# Table of reflectance at 589 nm and density for crystals that contain tellurium

Here we list reflectance at 589 nm and density for 9 crystals that contain tellurium. The calculations used r2SCAN and were run in VASP. The mean atomic mass is not a calculated result. It follows from the formula.

| crystal | reflectance at 589 nm (%) | mean atomic mass (u) | density (g/cm³) |
|---|---|---|---|
| Al2TeS2 (I4_1md) | 18.71 | 49 | 3.2 |
| Al3GaTe2Se2S2 (P1) | 20.55 | 63 | 3.8 |
| Ga2TeSeS (Cc) | 23.56 | 76 | 4.6 |
| In2Te3 (I4_1md) | 26.90 | 122 | 4.8 |
| CdCu2SiTe4 (I-4) | 29.89 | 97 | 5.7 |
| Cu2HgGeTe4 (I-42m) | 32.54 | 114 | 6.6 |
| Ag4TeSe3S2 (Cm) | 44.63 | 86 | 6.8 |
| Cd3Te2Se (I4/mmm) | 35.42 | 112 | 7.0 |
| Bi2TeO6 (Cmce) | 17.57 | 71 | 8.8 |

Among these crystals, the reflectance at 589 nm of Ag4TeSe3S2 is highest, at 44.63 %. The reflectance at 589 nm of Bi2TeO6 is lowest, at 17.57 %. Sorting by reflectance at 589 nm roughly sorts by mean atomic mass too. Crystals with a higher reflectance at 589 nm mostly have a higher mean atomic mass. Compare Ag4TeSe3S2 and In2Te3. Ag4TeSe3S2 has the higher reflectance at 589 nm, 44.63 % against 26.90 %. But its mean atomic mass is lower, 86 u against 122 u.